# Maximum shift of a host atom and density of states near the Fermi level of point defects in crystals that contain phosphorus from calculation

In a series of unnamed-code calculations with PBEsol, the maximum shift of a host atom and density of states near the Fermi level were determined for 10 point defects in crystals that contain phosphorus, and the table summarizes the outcome.

| crystal | crystal structure | defect | max. shift of a host atom (Å) | DOS within 0.4 eV of the Fermi level (states/eV per atom) |
|---|---|---|---|---|
| AlP | NiAs type | Al-on-P antisite, cell of 72 atoms | 0.22 | 0.15 |
| LiNiP2O7 | C2 | P vacancy, cell of 32 atoms | 1.49 | 0.23 |
| NbAsP | C2/m | As-on-Nb antisite, cell of 36 atoms | 0.24 | 0.25 |
| WP2 | C2/m | W interstitial, cell of 37 atoms | 0.41 | 0.37 |
| CaZnNiP2 | I-4m2 | P vacancy, cell of 24 atoms | 0.72 | 0.39 |
| TaNbP2 | Cm | Ta vacancy (site 1 of 3), cell of 35 atoms | 0.08 | 0.39 |
| Hf3P2 | Pnma | O interstitial, cell of 41 atoms | 0.15 | 0.45 |
| SrZrNi4P4 | C2/m | P vacancy (site 1 of 2), cell of 29 atoms | 0.37 | 0.45 |
| Cr2WP3 | P-6m2 | P-on-Cr antisite, cell of 24 atoms | 0.11 | 0.52 |
| NaMnP | P4/nmm | Li interstitial, cell of 25 atoms | 1.60 | 0.58 |

Comparing the maximum shift of a host atom with the density of states near the Fermi level, we find no consistent pattern in these data. Of all the crystals listed, the Li interstitial in NaMnP shows the largest maximum shift of a host atom (1.60 Å) and the Ta vacancy in TaNbP2 the smallest (0.08 Å).